## Computed change in volume per atom and distance to the site's neighbours in point defects in crystals that contain germanium

Shown below are 10 point defects in crystals that contain germanium with their change in volume per atom and distance to the site's neighbours. All values were calculated with r2SCAN using VASP.

<table>
<tr><th>crystal</th><th>crystal structure</th><th>defect</th><th>change in volume (%)</th><th>mean distance to neighbours (Å)</th></tr>
<tr><td>Ta6SiGe</td><td>Pm-3</td><td>Al-doped, cell of 32 atoms</td><td>0.6</td><td>2.9072</td></tr>
<tr><td>Ti4Si3Ge</td><td>Fmmm</td><td>16.7% As</td><td>3.1</td><td>2.8714</td></tr>
<tr><td>Si4Ge3Sn5</td><td>P3m1</td><td>Sb-doped, cell of 36 atoms</td><td>1.6</td><td>2.7597</td></tr>
<tr><td>Ti4Si7Ge</td><td>C2</td><td>8.33% Hf</td><td>1.3</td><td>2.7407</td></tr>
<tr><td>ZrHfGe2S2</td><td>P4mm</td><td>P-doped, cell of 24 atoms</td><td>0.1</td><td>2.6816</td></tr>
<tr><td>Ni4Pd3SiGe4</td><td>I4mm</td><td>Zn-doped, cell of 24 atoms</td><td>0.8</td><td>2.6270</td></tr>
<tr><td>Si3Ge2</td><td>C2/m</td><td>In-doped, cell of 30 atoms</td><td>1.5</td><td>2.5489</td></tr>
<tr><td>Si10GeSn</td><td>Cm</td><td>P-doped, cell of 36 atoms</td><td>−0.4</td><td>2.3754</td></tr>
<tr><td>GeC</td><td>rock salt</td><td>N-doped, cell of 32 atoms</td><td>−0.5</td><td>2.1829</td></tr>
<tr><td>Si2Ge3</td><td>Cm</td><td>25% B</td><td>−8.0</td><td>2.1223</td></tr>
</table>

There is a tendency for a larger change in volume per atom to go with a larger distance to the site's neighbours. One counterexample is In-doped Si3Ge2, whose change in volume per atom of 1.5 % is larger than that of Al-doped Ta6SiGe (0.6 %), although its distance to the site's neighbours, 2.5489 Å, is smaller than the 2.9072 Å of Al-doped Ta6SiGe. The largest distance to the site's neighbours in the table belongs to Al-doped Ta6SiGe (2.9072 Å), the smallest to Si2Ge3 with 25% B (2.1223 Å).